In a series of VASP 6.6.1 calculations with PBEsol, the density and volume per atom were determined for 16 crystals that contain lithium, and the table summarizes the outcome. The mean atomic mass in the table is not a result of the calculations but follows directly from the chemical formula.

```json
[
  {"crystal": "Li3H3N2", "structure": "R-3m", "mean atomic mass (u)": 6, "density (g/cm³)": 1.85, "volume per atom (Å³)": 5.83},
  {"crystal": "LiHF2", "structure": "P4/mmm", "mean atomic mass (u)": 11, "density (g/cm³)": 2.91, "volume per atom (Å³)": 6.56},
  {"crystal": "LiF", "structure": "P6_3/mmc", "mean atomic mass (u)": 13, "density (g/cm³)": 2.30, "volume per atom (Å³)": 9.38},
  {"crystal": "LiF", "structure": "P3m1", "mean atomic mass (u)": 13, "density (g/cm³)": 2.16, "volume per atom (Å³)": 9.97},
  {"crystal": "LiCl", "structure": "wurtzite", "mean atomic mass (u)": 21, "density (g/cm³)": 1.75, "volume per atom (Å³)": 20.12},
  {"crystal": "LiCl", "structure": "NiAs type", "mean atomic mass (u)": 21, "density (g/cm³)": 2.17, "volume per atom (Å³)": 16.18},
  {"crystal": "LiNbO3", "structure": "R3c", "mean atomic mass (u)": 30, "density (g/cm³)": 4.68, "volume per atom (Å³)": 10.48},
  {"crystal": "Li3TeH", "structure": "Pm-3m", "mean atomic mass (u)": 30, "density (g/cm³)": 3.48, "volume per atom (Å³)": 14.27},
  {"crystal": "Li3Rh", "structure": "Fm-3m", "mean atomic mass (u)": 31, "density (g/cm³)": 3.92, "volume per atom (Å³)": 13.12},
  {"crystal": "LiTi2P3", "structure": "Cmmm", "mean atomic mass (u)": 33, "density (g/cm³)": 3.38, "volume per atom (Å³)": 16.00},
  {"crystal": "Li3SI", "structure": "Pm-3m", "mean atomic mass (u)": 36, "density (g/cm³)": 2.91, "volume per atom (Å³)": 20.50},
  {"crystal": "Li2ZnSiSe4", "structure": "I-4", "mean atomic mass (u)": 53, "density (g/cm³)": 3.92, "volume per atom (Å³)": 22.41},
  {"crystal": "K2LiBr3", "structure": "P-3m1", "mean atomic mass (u)": 54, "density (g/cm³)": 3.04, "volume per atom (Å³)": 29.58},
  {"crystal": "LiBiSe2", "structure": "P-1", "mean atomic mass (u)": 93, "density (g/cm³)": 6.28, "volume per atom (Å³)": 24.70},
  {"crystal": "LiBiSe2", "structure": "R-3m", "mean atomic mass (u)": 93, "density (g/cm³)": 6.63, "volume per atom (Å³)": 23.40},
  {"crystal": "LiW", "structure": "CsCl type", "mean atomic mass (u)": 95, "density (g/cm³)": 12.36, "volume per atom (Å³)": 12.82}
]
```

The mean atomic mass and the volume per atom broadly rise together: crystals whose mean atomic mass is higher usually also have a larger volume per atom. One pair that departs from this trend is LiW and LiCl (wurtzite). Although the mean atomic mass of LiW is higher (95 u compared with 21 u), its volume per atom of 12.82 Å³ is smaller than the 20.12 Å³ found for LiCl (wurtzite). The calculated volume per atom reaches its largest value for K2LiBr3, namely 29.58 Å³, and its smallest for Li3H3N2, namely 5.83 Å³.